Here we compare 13 crystals of space group Cmmm that contain nickel. For each, the table gives the density, formation energy and maximum zone-centre phonon frequency without LO shift. These were calculated with PET-OMat-S, using UPET.

```
crystal,density (g/cm³),formation energy (eV/atom),"max. phonon at Γ, no LO shift (cm⁻¹)"
FeNiPdPt,12.7,-0.0741,220.5
Co2NiMo3,9.9,0.0230,237.0
Ni3Ag2Ru5,10.9,0.4500,237.7
CoNiPd2,10.4,0.0508,254.1
YGa3Ni,6.4,-0.5056,257.5
MnFe2Ni9,8.7,-0.1018,285.3
Mg4Ni3Ag,5.2,-0.1598,308.6
Al2CoNi,6.0,-0.6169,371.2
LiY2MgNi,3.8,-0.1953,377.2
TiNi2PdSi8,4.6,-0.2590,377.3
TiNi2IrSi8,5.5,-0.3022,377.9
FeNi3Si8,4.8,-0.3777,383.5
Ca2NiH4,2.7,-0.4120,1466.2
```

Of all crystals in the table, FeNiPdPt has the highest density, at 12.7 g/cm³. The lowest density belongs to Ca2NiH4, at 2.7 g/cm³. A higher maximum zone-centre phonon frequency without LO shift usually means a lower density in this table. The link is a tendency, not an exact one. TiNi2IrSi8 and LiY2MgNi do not fit the tendency. TiNi2IrSi8 has a higher maximum zone-centre phonon frequency without LO shift (377.9 cm⁻¹, against 377.2 cm⁻¹ for LiY2MgNi). Its density is higher all the same (5.5 g/cm³, against 3.8 g/cm³).